**Crystals that contain germanium: mean nearest-neighbour distance and density**

Listed: mean nearest-neighbour distance and density of 16 crystals that contain germanium, computed with MACE-MPA-0 in MACE 0.3.16. The mean atomic mass is not a calculated result. It follows from the formula.

\begin{tabular}{lrrr}
\hline
crystal & mean nearest-neighbour distance (Å) & density (g/cm³) & mean atomic mass (u) \\
\hline
SrCaGe2O6 (Pmma) & 2.06 & 5.5 & 36.9 \\
AlCoGe (half-Heusler) & 2.43 & 5.9 & 52.8 \\
SiGe3 (P6\_3mc) & 2.43 & 4.5 & 61.5 \\
SiGeSn2O8 (P-1) & 1.87 & 6.1 & 38.8 \\
PtSiGe (P4/mmm) & 2.53 & 9.4 & 98.6 \\
SrGeTeO6 (P312) & 2.01 & 5.0 & 42.6 \\
Si7Ge2C (Cm) & 2.21 & 3.1 & 35.4 \\
Ge3C (R3m) & 2.11 & 5.6 & 57.5 \\
Si4GeSnO12 (C222) & 1.65 & 2.9 & 27.5 \\
ZrTiGe2O8 (P2) & 1.93 & 4.7 & 34.4 \\
ZrSiGe2O8 (P-1) & 1.86 & 5.4 & 32.7 \\
TiSi2Ge4SnO16 (Pmm2) & 1.85 & 5.5 & 32.1 \\
Ta2SiGe (Pmm2) & 2.67 & 12.0 & 115.7 \\
V2GeSnC2 (P3m1) & 2.05 & 5.8 & 52.9 \\
Si3Ge5 (P3m1) & 2.42 & 4.2 & 55.9 \\
MgAg2GeSe4 (I-4) & 2.50 & 4.9 & 78.6 \\
\hline
\end{tabular}

A tendency is seen: as the mean atomic mass rises, the mean nearest-neighbour distance mostly rises with it. Against this trend, the mean nearest-neighbour distance of SrGeTeO6 (2.01 Å) is smaller than that of Si7Ge2C (2.21 Å), even though the mean atomic mass of SrGeTeO6 (42.6 u) is higher than that of Si7Ge2C (35.4 u). Ta2SiGe has the largest mean nearest-neighbour distance in the table, at 2.67 Å. Si4GeSnO12 has the smallest, at 1.65 Å.